Screening of point defects in crystals that contain phosphorus: maximum gap near the Fermi level and change in volume per atom

The table below lists the maximum gap near the Fermi level and change in volume per atom of 9 point defects in crystals that contain phosphorus, calculated with r2SCAN+D3(BJ) in the unnamed code.

\begin{tabular}{lrrrr}
\hline
crystal & crystal structure & defect & max. gap near the Fermi level (eV) & change in volume (\%) \\
\hline
GaP & wurtzite & Se-doped, cell of 48 atoms & 0.49 & 1.2 \\
ZnSnP2 & P-4m2 & Te-doped, cell of 32 atoms & 0.68 & 3.1 \\
TiPBr & P3m1 & Si-doped, cell of 27 atoms & 0.80 & -0.4 \\
GaIn3AsP3 & Cm & Zn-doped, cell of 32 atoms & 0.97 & -1.7 \\
GaInP2 & R3m & Hg-doped, cell of 28 atoms & 1.03 & -0.5 \\
BP & wurtzite & Sn-doped, cell of 72 atoms & 1.07 & 2.6 \\
AgBiP2Se6 & R-3 & Te-doped, cell of 40 atoms & 1.48 & 1.0 \\
CdSiP2 & I-42d & Ga-doped, cell of 32 atoms & 1.55 & 0.8 \\
GaAlP2 & P-4m2 & Cd-doped, cell of 32 atoms & 1.81 & 1.2 \\
\hline
\end{tabular}

Taken across the table, maximum gap near the Fermi level and change in volume per atom vary without any evident pattern between them. Among the crystals in the table, Te-doped ZnSnP2 has the largest change in volume per atom, at 3.1 %, and Zn-doped GaIn3AsP3 has the smallest change in volume per atom, at -1.7 %. The mean change in volume per atom is 0.0 % for the 4 entries that contain gallium and 1.4 % for all other entries.